## Calculated distance to the site's neighbours, maximum gap near the Fermi level and change in volume per atom of point defects in crystals that contain phosphorus

Here you find 18 point defects in crystals that contain phosphorus with their distance to the site's neighbours, maximum gap near the Fermi level and change in volume per atom, each calculated with HSE06 in the unnamed plane-wave code.

| crystal | crystal structure | defect | mean distance to neighbours (Å) | max. gap near the Fermi level (eV) | change in volume (%) |
|---|---|---|---|---|---|
| Cd2Sn2Sb3P | C2 | 8.33% Bi | 2.971 | 0.545 | 1.704 |
| Ga2In5As5P2 | R3m | Cd-doped, cell of 56 atoms | 2.575 | 0.557 | −0.050 |
| Sr2ZnBiP | P2_1/m | Ge-doped, cell of 30 atoms | 2.488 | 0.618 | −1.394 |
| AlSiP3 | Pnma | Sb-doped, cell of 40 atoms | 2.515 | 0.703 | 1.556 |
| In3CuP2Te2 | P-4m2 | Si-doped, cell of 32 atoms | 2.560 | 0.800 | 0.358 |
| Cu3PSe4 | I-42m | As-doped, cell of 32 atoms | 2.375 | 0.887 | 1.014 |
| CdGeP2 | I-42d | Br-doped, cell of 32 atoms | 2.815 | 0.933 | 2.316 |
| ZnSnP2 | I-42d | 5% Br | 2.832 | 1.032 | 1.889 |
| Ga3B4P7 | I-4m2 | 12.5% Al | 2.300 | 1.072 | 4.289 |
| Ba2MgP2 | Ibam | S-doped, cell of 30 atoms | 2.619 | 1.276 | −0.761 |
| BP | zinc blende | In-doped, cell of 54 atoms | 2.304 | 1.647 | 3.740 |
| CuPN2 | I-42d | 6.25% Mo | 1.893 | 1.812 | 1.764 |
| AuPO4 | C2/c | Pt-doped, cell of 36 atoms | 1.950 | 1.846 | 0.273 |
| Al4Ga2As3P3 | P3m1 | Be-doped, cell of 48 atoms | 2.252 | 1.852 | −1.137 |
| CdSiP2 | I-42d | 10% Ga | 2.437 | 1.860 | −1.025 |
| Mg2PN3 | Cmc2_1 | Se-doped, cell of 36 atoms | 2.219 | 2.887 | 6.894 |
| Na3InP2O8 | C2/m | Ge-doped, cell of 56 atoms | 1.746 | 3.092 | 1.576 |
| KPH2O4 | Fdd2 | Si-doped, cell of 32 atoms | 1.631 | 4.699 | 2.831 |

Cd2Sn2Sb3P with 8.33% Bi has the largest distance to the site's neighbours in the table, 2.971 Å, and Si-doped KPH2O4 has the smallest, 1.631 Å. In general, a larger maximum gap near the Fermi level goes with a smaller distance to the site's neighbours in this table. The tendency breaks for ZnSnP2 with 5% Br and Ge-doped Sr2ZnBiP. With 1.032 eV against 0.618 eV, the maximum gap near the Fermi level of ZnSnP2 with 5% Br is larger, yet its distance to the site's neighbours (2.832 Å) is larger than that of Ge-doped Sr2ZnBiP (2.488 Å).